Table of net spin moment per atom and formation energy for crystals that contain manganese

PBE calculations in VASP gave the net spin moment per atom and formation energy listed here for 7 crystals that contain manganese.

```
crystal             net moment per atom (μB)  formation energy (eV/atom)
Mn3Co3SbAsP (P-6)                      1.064                       -0.27
Sr2Mn3P4 (Ibam)                        0.369                       -0.74
Ta2MnFe (P4/mmm)                       0.194                       -0.22
Ta4Mn2B (Fd-3m)                        0.108                       -0.23
MnGeS3 (R3c)                           0.006                       -0.32
TaMn2Co2Ir (Pmma)                      0.000                       -0.08
Mn4Fe8SiGe3 (R-3m)                     0.000                       -0.16
```

In most pairs of crystals, the one with the larger net spin moment per atom had the lower formation energy. Against this tendency, Ta2MnFe had a larger net spin moment per atom than MnGeS3 (0.194 μB and 0.006 μB) but a higher formation energy (-0.22 eV/atom and -0.32 eV/atom).